Computed formation energy, Young's modulus, longitudinal speed of sound and volume per atom for crystals that contain silver

The table that follows reports the formation energy, Young's modulus, longitudinal speed of sound and volume per atom of 12 crystals that contain silver, each calculated with PET-OMat-S in UPET.

```
crystal             formation energy (eV/atom)  Young's modulus (GPa)  longitudinal speed of sound (km/s)  volume per atom (Å³)
BaTiAg2S4 (I222)                         -1.08                  37.74                                 3.5                 24.69
LiAg2PS4 (I-42m)                         -0.44                  38.74                                 4.1                 21.64
AlGaAg2Te4 (Pc)                          -0.33                  42.54                                 3.4                 31.58
Al2NiAg (C2/m)                           -0.20                  94.17                                 4.9                 14.62
TiAl2Ag (R3m)                            -0.07                  96.37                                 5.2                 16.83
TiNb5Co8Ag2 (P2/m)                       -0.04                 141.49                                 5.3                 14.12
In2Ag3Bi2 (C2/m)                          0.09                  26.02                                 2.6                 24.80
NiAg2Sn (P3m1)                            0.14                  40.61                                 3.3                 18.07
AgIrWMo (Pmm2)                            0.20                 264.34                                 4.9                 15.61
Fe2CoAg (Pmmm)                            0.23                 114.85                                 4.4                 13.27
Nb2Cu3Ag (R-3m)                           0.24                 141.34                                 4.9                 14.97
Co4Ag (C2)                                0.25                 118.61                                 4.8                 12.46
```

Of all the entries, AlGaAg2Te4 reaches the largest volume per atom, 31.58 Å³, whereas Co4Ag shows the smallest, 12.46 Å³. As a rule, though not without exceptions, a higher Young's modulus goes along with a smaller volume per atom in this set. Compare AgIrWMo with Fe2CoAg. The Young's modulus is higher for AgIrWMo (264.34 GPa against 114.85 GPa), but the volume per atom of AgIrWMo is larger (15.61 Å³ against 13.27 Å³). Averaged over the 3 crystals that contain cobalt, the volume per atom is 13.28 Å³, compared with 20.31 Å³ for the remaining ones.

Calculations of this kind do not show whether all of these crystals can be made, and some of them exist only on paper.